Listed here are effective electron mass, effective hole mass and mean nearest-neighbour distance for 9 crystals that contain tellurium. They were obtained from calculations with CP2K at the LDA level.

```
crystal         structure  electron mass (mₑ)  hole mass (mₑ)  mean nearest-neighbour distance (Å)
CsKTe        half-Heusler                0.31            2.44                                3.637
Ga3Te2Se             C2/m                0.21            0.31                                2.489
Ga4TeSeS2              Pm                0.35            0.51                                2.363
Zn5TeSe4            I-4m2                0.08            0.21                                2.446
Mg2ZnCd2Te5           R3m                0.10            0.23                                2.728
Cd2TeSe             P-4m2                0.04            0.10                                2.674
MgCd4Te3Se2         I-4m2                0.07            0.17                                2.695
Mg4Te2SeS            Amm2                0.19            0.41                                2.574
Sc2Te2Se              R3m                0.44            0.23                                2.743
```

In this table the effective electron mass is largest for Sc2Te2Se and smallest for Cd2TeSe, with values of 0.44 mₑ and 0.04 mₑ. Crystals with a larger effective electron mass tend to have a larger effective hole mass as well, though not in every case. A counterexample is Sc2Te2Se against Mg4Te2SeS: its effective electron mass is larger (0.44 mₑ against 0.19 mₑ), but its effective hole mass of 0.23 mₑ is smaller than the 0.41 mₑ of Mg4Te2SeS.